The table lists the maximum atomic spin moment and density of 14 crystals that contain nickel. The values were calculated with PBEsol in GPAW 26.7.0.

| crystal | max. spin moment of an atom (μB) | density (g/cm³) |
|---|---|---|
| ZnNiAuRh (F-43m) | 0.48 | 13.0 |
| Fe5CoNiPt (P4/mmm) | 2.59 | 10.5 |
| VCoNi3Pd3 (P-4m2) | 1.93 | 10.2 |
| Ni3Cu (Cu3Au type) | 0.52 | 9.4 |
| Ni3Cu4 (C2/m) | 0.12 | 9.3 |
| ZrCo6NiGe5 (P-6m2) | 0.23 | 8.8 |
| FeNi (Pmm2) | 2.61 | 8.7 |
| Al6Co2NiCuPt2 (Pmm2) | 0.60 | 8.6 |
| CeNi2As2 (I4/mmm) | 0.19 | 8.4 |
| NiMo6Se8 (R-3) | 0.16 | 7.4 |
| ZnNi2O4 (spinel) | 0.77 | 6.0 |
| NaTlNiF4 (I4mm) | 1.70 | 5.9 |
| RbNiF3 (cubic perovskite) | 1.55 | 5.1 |
| Na2AlNiF7 (Imma) | 1.71 | 3.4 |

The maximum atomic spin moment of FeNi is 2.61 μB. This is the largest value in the table. The maximum atomic spin moment of Ni3Cu4 is the smallest, at 0.12 μB. In this table, the maximum atomic spin moment and the density show no clear relation.